The following table gives calculated values for 12 crystals that contain germanium: the formation energy and density, obtained with PBE in VASP.

| crystal | formation energy (eV/atom) | density (g/cm³) |
|---|---|---|
| ZrHfGe2O8 (Pm) | -2.49 | 6.3 |
| Ge2SnTe3 (Immm) | -0.14 | 6.1 |
| Si3Ge (C2/m) | 0.02 | 3.1 |
| Ni2RuGe (Heusler) | 0.09 | 9.7 |
| Si3Ge3Sn2 (Pm) | 0.10 | 4.4 |
| BaZrSi2Ge2 (Imm2) | -0.31 | 5.2 |
| Mg3In3SiGe (Pm) | 0.03 | 4.6 |
| Al4GeC2 (R3m) | 0.12 | 3.3 |
| Li5GeP3 (C2/c) | -0.54 | 2.2 |
| Si4Ge2Sn3C3 (Cm) | 0.46 | 4.8 |
| GeSn2As4 (P2_1/m) | 0.16 | 4.6 |
| Ge2Sn5C3 (R3m) | 0.64 | 6.0 |

Of the crystals in the table, Ni2RuGe has the highest density (9.7 g/cm³) and Li5GeP3 has the lowest density (2.2 g/cm³). Comparing the density with the formation energy, no clear pattern appears in these data.